**Mean nearest-neighbour distance, elastic constant C12 and Young's modulus across crystals of space group P3m1**

10 crystals of space group P3m1 listed. Their mean nearest-neighbour distance, elastic constant C12 and Young's modulus were calculated with SevenNet-l3i5, run in SevenNet. Not computed: mean atomic mass. It is fixed by the formula.

| crystal | mean atomic mass (u) | mean nearest-neighbour distance (Å) | C12 (GPa) | Young's modulus (GPa) |
|---|---|---|---|---|
| K2Ge2CS | 45 | 2.5358 | 25 | 61.4 |
| Al2InAs3 | 66 | 2.5171 | 40 | 73.1 |
| Al3NiRh | 49 | 2.5015 | 118 | 139.7 |
| Al7Co4Rh3 | 52 | 2.4749 | 111 | 124.2 |
| Fe3Co10Pd | 62 | 2.4228 | 52 | 247.4 |
| Al3As2P | 44 | 2.4226 | 52 | 89.0 |
| HfTa3C2N2 | 97 | 2.2548 | 171 | 252.9 |
| Zr4TaV3C4N4 | 50 | 2.2047 | 164 | 233.8 |
| In2CO | 64 | 2.1939 | 87 | 98.4 |
| Hf3CrMo2N6 | 72 | 2.1864 | 147 | 270.4 |

Hf3CrMo2N6 has the highest Young's modulus in the table, 270.4 GPa. K2Ge2CS has the lowest, 61.4 GPa. Young's modulus and elastic constant C12 tend to rise together here. There are exceptions. Fe3Co10Pd is an exception with respect to Al7Co4Rh3. Its Young's modulus is higher (247.4 GPa against 124.2 GPa), but its elastic constant C12 is lower (52 GPa against 111 GPa). The 3 crystals that contain nitrogen average 252.4 GPa in Young's modulus. The others average 119.0 GPa.